The following values are calculated, not measured: electron affinity and band gap for 7 films that contain aluminium, obtained with HSE06@PBE in GPAW. The crystal structures had been relaxed with r2SCAN before these calculations.

```
crystal	crystal structure	film	electron affinity (eV)	band gap (eV)
AlN(110)	zinc blende	9.3 Å	2.648	3.9
Al2CO(11-20)	P-6m2	5.2 Å	2.702	2.7
AlGa2N3(100)	Cmc2_1	4.7 Å	3.674	2.7
AlBPN(11-20)	P3m1	9.5 Å	3.078	2.4
AlGa2Sb3(100)	I-4m2	4.4 Å	3.679	1.6
Al2GaAsP2(010)	Imm2	9.8 Å	4.261	1.6
GaAlSb2(010)	Pmc2_1	7.5 Å	3.683	1.3
```

AlN(110) shows the smallest electron affinity (2.648 eV), and Al2GaAsP2(010) the largest (4.261 eV). On the whole, the electron affinity runs against the band gap: where the band gap is larger, the electron affinity is usually smaller.

One departure from the trend: AlGa2N3(100) has a larger band gap than AlBPN(11-20) (2.7 eV versus 2.4 eV), while its electron affinity is larger (3.674 eV versus 3.078 eV). The 4 crystals that contain gallium have a mean electron affinity of 3.824 eV, against 2.809 eV for the others.